Below are 8 crystals of four elements. Their volume per atom and formation energy come from r2SCAN calculations carried out in VASP.

| crystal | structure | volume per atom (Å³) | formation energy (eV/atom) |
|---|---|---|---|
| Mg2InCuS4 | I-42m | 21.9 | -1.1393 |
| Ta2W2Si7Ge | Imm2 | 14.1 | -0.2843 |
| Sr3ZrSn2O9 | Cmmm | 13.7 | -2.8653 |
| Al3B2As2N3 | R3m | 12.6 | -0.5250 |
| ZnCdCu2O4 | Pm | 12.6 | -0.9089 |
| RbAlC2O6 | R-3 | 12.2 | -2.1183 |
| Ti2NbWO8 | Pm | 11.0 | -2.8670 |
| TiTaV2O8 | Pm | 10.6 | -2.9822 |

Of all entries, Mg2InCuS4 has the largest volume per atom (21.9 Å³) and TiTaV2O8 has the smallest (10.6 Å³). The formation energy and the volume per atom tend to rise together: a higher formation energy usually means a larger volume per atom. The tendency does not hold for Al3B2As2N3 and Mg2InCuS4. Although Al3B2As2N3 has the higher formation energy, -0.5250 eV/atom compared with -1.1393 eV/atom, its volume per atom of 12.6 Å³ is smaller than the 21.9 Å³ of Mg2InCuS4. The 5 crystals that contain oxygen have a mean volume per atom of 12.0 Å³, the others one of 16.2 Å³.